For 9 point defects in crystals that contain selenium, the maximum atomic spin moment and maximum gap near the Fermi level were calculated with r2SCAN+D3(BJ)-ATM, using the unnamed plane-wave code, and the results are collected in the following table. The crystal structures had been relaxed with r2SCAN before these calculations were made.

\begin{tabular}{lrrrr}
\hline
crystal & crystal structure & defect & max. spin moment of an atom (μB) & max. gap near the Fermi level (eV) \\
\hline
Na4SeSO8 & F222 & N-doped, cell of 28 atoms & 0.56 & 2.5 \\
Mg2GaCuSe4 & I-42m & As-doped, cell of 40 atoms & 0.25 & 1.2 \\
BaSc2Se4O12 & P-1 & Sc interstitial, cell of 39 atoms & 0.17 & 1.1 \\
Mg2Cd3Se4S & Imm2 & As-doped, cell of 30 atoms & 0.42 & 1.0 \\
Al4CdP4Se & R3m & Al vacancy (site 4 of 4), cell of 39 atoms & 0.17 & 0.9 \\
CdSe & wurtzite & Cu-doped, cell of 36 atoms & 0.29 & 0.9 \\
Ga2TeSe2 & I4\_1md & Ge-doped, cell of 40 atoms & 0.21 & 0.8 \\
ZnCd6Se3S4 & R3m & Sb-doped, cell of 42 atoms & 0.30 & 0.5 \\
In5AgSe4S4 & P-42m & N-doped, cell of 28 atoms & 0.71 & 0.4 \\
\hline
\end{tabular}

No clear relation between the maximum atomic spin moment and the maximum gap near the Fermi level can be seen in this table. Averaged over the 4 crystals that contain sulfur, the maximum atomic spin moment comes to 0.50 μB, against 0.22 μB for the crystals that do not.